## Volume per atom and density of states near the Fermi level of elemental crystals

The table lists volume per atom and density of states near the Fermi level for 6 elemental crystals. All values were calculated at the r2SCAN level with GPAW 26.7.0.

```
crystal  structure  volume per atom (Å³)  DOS within 0.2 eV of the Fermi level (states/eV per atom)
Sn           Pm-3m                 28.44                                                      0.535
Cd             fcc                 21.47                                                      0.366
Ge             R-3                 20.90                                                      0.070
Nb             fcc                 18.68                                                      1.346
Zn           I-43d                 15.34                                                      0.310
Co             fcc                 10.93                                                      0.662
```

There is no evident relation between density of states near the Fermi level and volume per atom among these crystals. Of all entries, Nb has the highest density of states near the Fermi level, at 1.346 states/eV per atom, and Ge the lowest, at 0.070 states/eV per atom.